**Calculated maximum gap near the Fermi level, maximum atomic spin moment and distance to the site's neighbours of point defects in crystals that contain chromium**

The maximum gap near the Fermi level, maximum atomic spin moment and distance to the site's neighbours in this table rest on calculations with r2SCAN in VASP 6.6.1 and cover 13 point defects in crystals that contain chromium.

```
crystal    crystal structure                      defect  max. gap near the Fermi level (eV)  max. spin moment of an atom (μB)  mean distance to neighbours (Å)
Mn2CrO4                 C2/c   N-doped, cell of 28 atoms                               0.648                              4.37                             1.97
MgCr2O4               spinel                    12.5% Mn                               0.685                              3.76                             2.03
CrGeTe3                    –                25% V, sheet                               0.418                              3.34                             2.81
NaCrSe2                 R-3m  Cd-doped, cell of 28 atoms                               0.688                              3.28                             2.90
CrGaO3                   R3c                      25% Ge                               2.241                              3.23                             1.94
Cr2CdS4               spinel                     6.25% P                               0.758                              3.07                             2.42
Cr2S3                    R-3  As-doped, cell of 30 atoms                               0.330                              3.00                             2.52
VCrO4                   Cmcm                      25% Mo                               1.174                              2.97                             1.79
MgCr4CoO8              F-43m                     6.25% N                               0.721                              2.91                             1.94
CrClO                      –              12.5% N, sheet                               1.165                              2.91                             1.97
CrBO3                   R-3c   N-doped, cell of 40 atoms                               1.313                              2.90                             1.47
CrF3                    R-3c  Zn-doped, cell of 32 atoms                               2.006                              2.85                             2.00
Cr2O3                   R-3c  Zn-doped, cell of 40 atoms                               2.243                              2.80                             2.09
```

The maximum atomic spin moment and the maximum gap near the Fermi level mostly run in opposite directions: a larger maximum atomic spin moment usually comes with a smaller maximum gap near the Fermi level. One exception involves CrGaO3 with 25% Ge and MgCr4CoO8 with 6.25% N. The maximum atomic spin moment of CrGaO3 with 25% Ge (3.23 μB) exceeds that of MgCr4CoO8 with 6.25% N (2.91 μB), while its maximum gap near the Fermi level (2.241 eV) is larger than that of MgCr4CoO8 with 6.25% N (0.721 eV). Zn-doped Cr2O3 shows the largest maximum gap near the Fermi level in the table, at 2.243 eV, while As-doped Cr2S3 shows the smallest maximum gap near the Fermi level, at 0.330 eV.